Results for crystals with the rutile structure, volumes per atom

For 17 crystals with the rutile structure, the volumes per atom were computed with PBE in the unnamed code. The table shows them. The mean atomic mass in the table is not a calculated result. It follows from the formula.

<table>
<tr><th>crystal</th><th>volume per atom (Å³)</th><th>mean atomic mass (u)</th></tr>
<tr><td>RhH2</td><td>7.5</td><td>35.0</td></tr>
<tr><td>SiC2</td><td>10.2</td><td>17.4</td></tr>
<tr><td>TiO2</td><td>10.7</td><td>26.6</td></tr>
<tr><td>MgF2</td><td>11.4</td><td>20.8</td></tr>
<tr><td>ZnF2</td><td>12.2</td><td>34.5</td></tr>
<tr><td>MnF2</td><td>13.9</td><td>31.0</td></tr>
<tr><td>Ga2H</td><td>15.4</td><td>46.8</td></tr>
<tr><td>Pd2Re</td><td>20.6</td><td>133.0</td></tr>
<tr><td>NaBe2</td><td>21.9</td><td>13.7</td></tr>
<tr><td>Mo2Sn</td><td>22.8</td><td>103.5</td></tr>
<tr><td>HfPt2</td><td>23.8</td><td>189.6</td></tr>
<tr><td>Zr2W</td><td>25.1</td><td>122.1</td></tr>
<tr><td>In2O</td><td>28.0</td><td>81.9</td></tr>
<tr><td>BiS2</td><td>28.0</td><td>91.0</td></tr>
<tr><td>ZnTl2</td><td>30.2</td><td>158.0</td></tr>
<tr><td>YAs2</td><td>31.4</td><td>79.6</td></tr>
<tr><td>Pb2Bi</td><td>44.3</td><td>207.8</td></tr>
</table>

The volume per atom ranges from 7.5 Å³ for RhH2 to 44.3 Å³ for Pb2Bi. In most cases, the crystal with the larger volume per atom also has the higher mean atomic mass. An exception is NaBe2: its volume per atom is larger than that of RhH2 (21.9 Å³ against 7.5 Å³), yet its mean atomic mass is lower (13.7 u against 35.0 u). Of the crystals, 3 contain fluorine. Their mean volume per atom is 12.5 Å³, that of the others 22.9 Å³.